**Calculation results for crystals of space group R3m that contain nitrogen, volume per atom, effective hole mass, minimum direct gap and density**

This table holds calculated volume per atom, effective hole mass, minimum direct gap and density for 11 crystals of space group R3m that contain nitrogen. The method was r2SCAN, run in VASP.

| crystal | volume per atom (Å³) | hole mass (mₑ) | minimum direct gap (eV) | density (g/cm³) |
|---|---|---|---|---|
| Ca2AuN | 20.22 | 3.20 | 0.980 | 6.0 |
| AlGa4P4N | 18.22 | 0.27 | 0.613 | 4.0 |
| Al4P3N | 17.78 | 0.41 | 0.893 | 2.5 |
| Al4B3As6N | 17.15 | 0.30 | 0.302 | 4.2 |
| Sc3In2N5 | 14.98 | 0.51 | 1.383 | 4.8 |
| Ga6InN7 | 12.01 | 0.58 | 1.058 | 6.2 |
| AlB4P4N | 11.58 | 0.40 | 2.296 | 3.0 |
| Sc2Al2In3N7 | 11.08 | 0.61 | 2.505 | 6.3 |
| ZnSiN2 | 10.48 | 0.69 | 1.139 | 4.8 |
| ScB4N5 | 7.24 | 0.71 | 2.446 | 3.6 |
| AlB4N5 | 6.77 | 0.93 | 4.671 | 3.4 |

- In most pairs of crystals, the one with the larger minimum direct gap has the smaller volume per atom.
- Ca2AuN and Al4B3As6N break the tendency. With 0.980 eV, the minimum direct gap of Ca2AuN is larger than the 0.302 eV of Al4B3As6N. Its volume per atom, 20.22 Å³, is larger than the 17.15 Å³ of Al4B3As6N.
- The mean minimum direct gap is 2.429 eV for the 4 crystals that contain boron. It is 1.224 eV for the remaining ones.
- The minimum direct gap ranges from 0.302 eV for Al4B3As6N to 4.671 eV for AlB4N5.